Net spin moment per atom and volume per atom computed for crystals of space group P-3m1

This table holds net spin moment per atom and volume per atom for 10 crystals of space group P-3m1, each obtained from AM05 calculations run in VASP.

| crystal | net moment per atom (μB) | volume per atom (Å³) |
|---|---|---|
| CoNi5O6 | 0.08 | 8.742 |
| K2LiFeF6 | 0.50 | 14.695 |
| MnAg2N2 | 0.47 | 11.503 |
| NbMnP2 | 0.40 | 13.732 |
| NaVS2 | 0.50 | 17.703 |
| Cs2LiFeF6 | 0.50 | 17.747 |
| Rb2LiFeF6 | 0.50 | 15.943 |
| Li2MnN2 | 0.60 | 8.270 |
| LiTl2FeF6 | 0.50 | 15.674 |
| Na2LiFeF6 | 0.50 | 13.005 |

No clear relation between net spin moment per atom and volume per atom appears in this table. Of all entries, Cs2LiFeF6 reaches the largest volume per atom (17.747 Å³), while Li2MnN2 has the smallest (8.270 Å³). The series Na2LiFeF6 13.005 Å³, K2LiFeF6 14.695 Å³, Rb2LiFeF6 15.943 Å³, Cs2LiFeF6 17.747 Å³ shows the volume per atom rising steadily down the group. The 3 crystals that contain manganese have a mean volume per atom of 11.168 Å³, the others one of 14.787 Å³.